For 6 crystals that contain lithium, I ran PW91 calculations in Quantum ESPRESSO and collected the band gap and effective electron mass in the table below. All geometries come from an earlier relaxation with PBEsol.

```json
[
  {"crystal": "LiTaNbAgO6 (R3)", "band gap (eV)": 2.13, "electron mass (mₑ)": 1.331},
  {"crystal": "LiAgCl2 (R-3m)", "band gap (eV)": 2.98, "electron mass (mₑ)": 0.563},
  {"crystal": "Li2CuI3 (P-3m1)", "band gap (eV)": 1.66, "electron mass (mₑ)": 0.475},
  {"crystal": "Li2CuCl3 (P-3m1)", "band gap (eV)": 2.46, "electron mass (mₑ)": 0.428},
  {"crystal": "LiSbTe2 (R-3m)", "band gap (eV)": 0.73, "electron mass (mₑ)": 0.155},
  {"crystal": "LiAgH2 (R-3m)", "band gap (eV)": 0.66, "electron mass (mₑ)": 0.154}
]
```

Of all entries, LiAgCl2 has the largest band gap (2.98 eV), while the band gap of LiAgH2 is smallest (0.66 eV). There is a tendency for the effective electron mass to be larger where the band gap is larger. Compare LiAgCl2 with LiTaNbAgO6: at 2.98 eV against 2.13 eV, the band gap of LiAgCl2 is larger, while its effective electron mass of 0.563 mₑ is smaller than the 1.331 mₑ of LiTaNbAgO6.

With PW91, calculated band gaps usually come out below the measured ones.